**Selenium vacancies: outward shift of the neighbours, maximum shift of a host atom and maximum gap near the Fermi level**

The table we put together listed the outward shift of the neighbours, maximum shift of a host atom and maximum gap near the Fermi level of 10 selenium vacancies, all calculated with r2SCAN in the unnamed code.

```
crystal,crystal structure,defect,mean outward shift of neighbours (Å),max. shift of a host atom (Å),max. gap near the Fermi level (eV)
InSbSe3,–,"Se vacancy (next to 3 Sb), sheet, cell of 34 atoms",-0.2,0.3,0.726
Cd5HgSe5S,R3,"Se vacancy (site 3 of 3), cell of 23 atoms",-0.3,1.4,0.898
WTeSe,–,"Se vacancy, sheet, cell of 35 atoms",-0.1,0.2,1.217
ZnCd5Hg2Se8,Cm,"Se vacancy (site 1 of 8), cell of 31 atoms",-0.1,1.3,1.241
ZnCd5Se3S3,P3m1,"Se vacancy (site 2 of 3), cell of 47 atoms",-0.5,0.8,1.276
WSeS,–,"Se vacancy, sheet, cell of 35 atoms",0.0,0.1,1.307
Cd6Se5S,R3,"Se vacancy (site 2 of 3), cell of 23 atoms",-0.3,0.8,1.532
Hf3Se2S4,–,"Se vacancy, sheet, cell of 26 atoms",0.3,0.3,1.778
MgZn4Te2Se3,Cm,"Se vacancy (next to 2 Mg and 2 Zn), cell of 29 atoms",-0.3,0.9,1.827
Ga2Se2S,Imm2,"Se vacancy, cell of 44 atoms",-0.1,0.7,1.840
```

Put side by side, maximum gap near the Fermi level and outward shift of the neighbours showed no clear relation for these crystals.